### Crystals that contain bismuth and their computed lattice thermal conductivities at 300 K

Calculations with PET-OMat-S in UPET supply the lattice thermal conductivities at 300 K of 13 crystals that contain bismuth, and the table collects the results. The mean atomic mass given in the table is not a result of the calculations but follows directly from the chemical formula.

| crystal | structure | mean atomic mass (u) | lattice thermal conductivity at 300 K (W/(m K)) |
|---|---|---|---|
| NaBiTe2 | R-3m | 121.79 | 0.9 |
| YNiBi | half-Heusler | 118.86 | 6.8 |
| Ga2In2Bi3As | Pmm2 | 133.87 | 2.9 |
| InBi | wurtzite | 161.90 | 5.2 |
| Al2In2BiP3 | Amm2 | 73.19 | 8.1 |
| BiO2 | C2/c | 80.33 | 3.0 |
| RbBiS2 | R-3m | 89.64 | 1.3 |
| ScNiBi | half-Heusler | 104.21 | 9.6 |
| ZrCoBi | half-Heusler | 119.71 | 16.0 |
| NaLi2Bi | Heusler | 61.46 | 1.7 |
| YBi2IO4 | P4/mmm | 87.22 | 4.5 |
| YBi2ClO4 | P4/mmm | 75.79 | 5.2 |
| RbBiSe2 | R-3m | 113.10 | 1.2 |

Comparing the lattice thermal conductivity at 300 K with the mean atomic mass across the table, we find no consistent pattern connecting them. The lattice thermal conductivity at 300 K ranges from 0.9 W/(m K) for NaBiTe2 up to 16.0 W/(m K) for ZrCoBi, so these two crystals mark the lowest and the highest lattice thermal conductivity at 300 K in the table.